## Crystals that contain manganese: maximum atomic spin moment and formation energy

Data: maximum atomic spin moment and formation energy of 15 crystals that contain manganese, each value calculated in the unnamed plane-wave code with PBE.

| crystal | max. spin moment of an atom (μB) | formation energy (eV/atom) |
|---|---|---|
| GdMnO3 (R-3c) | 6.80 | −2.555 |
| MnZnF4 (P4/mmm) | 4.33 | −2.208 |
| MnGa2FeF10 (C2/m) | 4.07 | −2.372 |
| MnSnO3 (R-3) | 4.05 | −1.490 |
| MnPtSb (I-4m2) | 3.97 | −0.303 |
| V2MnFeO7 (C2) | 3.84 | −1.972 |
| VMn2AlO6 (R3) | 3.71 | −2.088 |
| MnNi2Pt (Pmm2) | 3.43 | −0.216 |
| Mn3Co3Sb2As (P-62m) | 3.03 | −0.014 |
| Mn4FeCo4Ni4Cu3 (I4mm) | 2.83 | 0.045 |
| VMnO4 (Pmn2_1) | 2.47 | −1.984 |
| Ti2NbMn3P6 (P-31m) | 2.37 | −0.807 |
| TiMnP2 (P-3m1) | 2.28 | −0.840 |
| MnCrAlSb (P2_1) | 2.07 | 0.103 |
| Mn2Ru3 (Immm) | 1.81 | 0.085 |

In most cases, a crystal whose maximum atomic spin moment is larger has a lower formation energy. An exception: MnPtSb, with a larger maximum atomic spin moment than VMnO4 (3.97 μB against 2.47 μB), has a formation energy of −0.303 eV/atom, which is higher than the −1.984 eV/atom of VMnO4.